**Table of minimum direct gaps for crystals of space group Pmm2**

Calculations with LDA in GPAW supplied the minimum direct gaps shown below for 11 crystals of space group Pmm2. The calculations start from structures relaxed beforehand with PBEsol. Mean atomic masses are derived from the formulae, not from the calculations.

| crystal | mean atomic mass (u) | minimum direct gap (eV) |
|---|---|---|
| Ba2HfTiO6 | 59.7 | 2.640 |
| Cs2TaNbO6 | 63.6 | 2.617 |
| ZrTiPb2O6 | 64.9 | 2.252 |
| ScTaGe2O6 | 46.7 | 2.217 |
| NbPb2BiO6 | 81.2 | 1.570 |
| ZrTiSn2O6 | 47.3 | 1.486 |
| Sr2HfPbO6 | 65.7 | 1.399 |
| Ga5InP6 | 54.1 | 1.317 |
| MgZn3O4 | 35.6 | 1.181 |
| BeCd2PbSe4 | 94.6 | 1.004 |
| MgZnHg2S4 | 77.4 | 0.484 |

Of the crystals listed, Ba2HfTiO6 has the largest minimum direct gap, at 2.640 eV, and MgZnHg2S4 the smallest, at 0.484 eV. Across the table, the minimum direct gap does not follow the mean atomic mass in any evident way. Crystals that contain oxygen, 8 in number, show a mean minimum direct gap of 1.920 eV, compared with 0.935 eV for the rest.